Using PW91 as implemented in GPAW, the Fermi velocity and volume per atom of 13 crystals of two elements were calculated. The results are shown below.

| crystal | mean Fermi velocity (×10⁵ m/s) | volume per atom (Å³) |
|---|---|---|
| SrTl (CsCl type) | 7.6 | 34.5 |
| SiGe (I-4m2) | 13.2 | 17.4 |
| TiSi (Cmmm) | 4.2 | 14.6 |
| InC (P6_3/mmc) | 5.9 | 16.5 |
| NiTe (NiAs type) | 4.7 | 18.5 |
| CrC (WC type) | 3.6 | 8.3 |
| SiPb (I-4m2) | 11.4 | 24.6 |
| GaSi (I-4m2) | 11.2 | 17.5 |
| TiNi (CsCl type) | 3.4 | 13.6 |
| GaTe (CsCl type) | 8.5 | 25.2 |
| MnGa (P4/mmm) | 5.2 | 13.5 |
| IrRu (P4/mmm) | 6.7 | 14.1 |
| AlIr (CsCl type) | 4.3 | 13.8 |

Crystals with a higher Fermi velocity mostly also have a larger volume per atom. Not every pair follows the pattern. For SiGe and SrTl, the Fermi velocities are 13.2 ×10⁵ m/s and 7.6 ×10⁵ m/s, so SiGe has the higher Fermi velocity, yet the volumes per atom are 17.4 Å³ and 34.5 Å³, and the volume per atom of SiGe is the smaller one. The Fermi velocity is highest for SiGe and lowest for TiNi, with values of 13.2 ×10⁵ m/s and 3.4 ×10⁵ m/s.